The mean nearest-neighbour distance and density of crystals that contain gallium

In the table, 17 crystals that contain gallium appear with their mean nearest-neighbour distance and density. Each value was calculated with SevenNet-l3i5 in SevenNet.

```
crystal       structure  mean nearest-neighbour distance (Å)  density (g/cm³)
GaIn5Sb4AsP          Cm                                 2.69            5.283
AlGa3Sb4           Pmm2                                 2.68            5.059
GaInCu2Te4          I-4                                 2.64            5.750
Ga2SbAs           P-4m2                                 2.56            5.245
Ga3BSb4             R3m                                 2.53            5.620
GaAl3As4             Cc                                 2.48            3.946
Al4GaAs5            R3m                                 2.48            3.877
Ga3Os          P4_2/mnm                                 2.48            9.028
Ga2SbP           Pmn2_1                                 2.46            4.886
AlGa3As3P            Pm                                 2.43            4.462
GaB3Sb2As2         P3m1                                 2.18            5.735
GaCuF4             R-3m                                 2.07            5.135
Zn3GaInO6           R3m                                 2.00            5.855
Zn4GaInO7      P6_3/mmc                                 2.00            5.788
Mg2AlGaIn2O8         Pm                                 1.98            5.053
Al2GaInN4         P-42m                                 1.96            5.054
Na3Al3Ga2N6         P-6                                 1.95            3.552
```

- Reading down the column, we found the highest density for Ga3Os (9.028 g/cm³) and the lowest density for Na3Al3Ga2N6 (3.552 g/cm³).
- The mean nearest-neighbour distance did not follow the density in any clear way here.
- We split the table into the 7 crystals that contain aluminium and the others. The mean density was 4.429 g/cm³ for the first group and 5.833 g/cm³ for the second.
- With a density of 5.750 g/cm³, GaInCu2Te4 was close to Zn3GaInO6 at 5.855 g/cm³. Their mean nearest-neighbour distances, however, were clearly apart, at 2.64 Å and 2.00 Å.

The calculations said nothing about whether every one of these crystals can be synthesised. Some are known only as predictions.